The table lists volume per atom and density for 15 crystals that contain aluminium, calculated with r2SCAN in the unnamed code.

| crystal | structure | volume per atom (Å³) | density (g/cm³) |
|---|---|---|---|
| Ta2AlCN2 | Pm | 11.2 | 10.613 |
| Al4Ni3Pt | Cmmm | 12.4 | 8.008 |
| AlAg | P-6m2 | 16.6 | 6.742 |
| LuAl2 | cubic Laves | 19.0 | 6.653 |
| Zn4AlInO7 | P6_3/mmc | 11.5 | 5.727 |
| AlBiAsP | R3m | 27.3 | 5.196 |
| AlGa4Sb3P2 | Cm | 25.2 | 4.840 |
| Al6In2As5N3 | Pm | 18.3 | 4.572 |
| AlGa3SbAsP2 | Pm | 22.9 | 4.479 |
| TiAlN | I-4m2 | 11.8 | 4.166 |
| Al2GaAs2P | Cm | 22.0 | 3.828 |
| AlCuS2 | R-3m | 18.5 | 3.470 |
| ScAlB2N4 | P3m1 | 9.1 | 3.428 |
| Al5As2PN2 | R3m | 17.0 | 3.360 |
| LiAl2AgS4 | I-4 | 20.5 | 3.003 |

In this set, the density does not follow the volume per atom in any clear way. Mean atomic mass in u, divided by volume per atom in Å³, then times 1.6605: that is the density in g/cm³. Mean volume per atom: 22.9 Å³ for the 5 crystals that contain phosphorus, 14.9 Å³ for the rest. The volume per atom spans 9.1 Å³ (ScAlB2N4) to 27.3 Å³ (AlBiAsP).